**The Young's modulus, density, bulk modulus and volume per atom of crystals of two elements**

In the table, 15 crystals of two elements appear with their Young's modulus, density, bulk modulus and volume per atom. Each value was calculated with r2SCAN in GPAW.

```
crystal,structure,Young's modulus (GPa),density (g/cm³),bulk modulus (GPa),volume per atom (Å³)
CsF,zinc blende,5.5,3.55,16.40,35.56
InSb,wurtzite,56.7,5.63,42.16,34.88
LiBr,zinc blende,19.0,2.85,20.78,25.30
LaAl2,cubic Laves,120.2,4.77,70.84,22.40
InP,rock salt,106.9,5.84,84.61,20.74
Cu2S,Pn-3m,3.5,4.47,73.41,19.72
BeSe,wurtzite,135.9,4.23,80.97,17.29
NbAg3,Fm-3m,96.6,10.01,140.79,17.28
TaW,Imma,240.0,17.89,251.08,16.93
CdO,zinc blende,43.5,6.53,108.69,16.32
TaS,I4_1md,262.1,11.50,208.09,15.38
BeSe,rock salt,166.5,4.91,90.27,14.88
GaPd,CsCl type,84.1,10.04,157.63,14.57
Ru3W,Cu3Au type,446.3,14.29,326.46,14.14
BP,wurtzite,389.2,2.97,170.08,11.68
```

As a rule, though not without exceptions, the crystals with the higher Young's modulus were also those with the higher bulk modulus. One exception was LaAl2. Its Young's modulus of 120.2 GPa was higher than the 43.5 GPa of CdO, but its bulk modulus of 70.84 GPa was lower than the 108.69 GPa of CdO. The highest Young's modulus in the table belonged to Ru3W, at 446.3 GPa, while Cu2S had the lowest Young's modulus, at 3.5 GPa.